Change in volume per atom and distance to the site's neighbours computed for point defects in crystals that contain sulfur

Calculated change in volume per atom and distance to the site's neighbours of 6 point defects in crystals that contain sulfur (r2SCAN0, the unnamed code).

```
crystal    crystal structure                      defect  change in volume (%)  mean distance to neighbours (Å)
LaGaS2O                 Pbcm  As-doped, cell of 40 atoms                  4.32                           2.3218
CdCu2SiS4             Pmn2_1  Sb-doped, cell of 32 atoms                  3.16                           2.4752
ZnS                      R3m                       5% Sb                  2.43                           2.6865
CdS                 wurtzite  Ca-doped, cell of 36 atoms                  1.17                           2.6827
AlAgS2                  P3m1                    5.56% Se                  0.92                           2.4781
Ag3SO4F                P-43m  Na-doped, cell of 36 atoms                 −0.80                           2.3921
```

At 2.6865 Å, the distance to the site's neighbours of ZnS with 5% Sb is the largest distance to the site's neighbours in the table. At 2.3218 Å, that of As-doped LaGaS2O is the smallest distance to the site's neighbours. No clear link between change in volume per atom and distance to the site's neighbours appears in these data.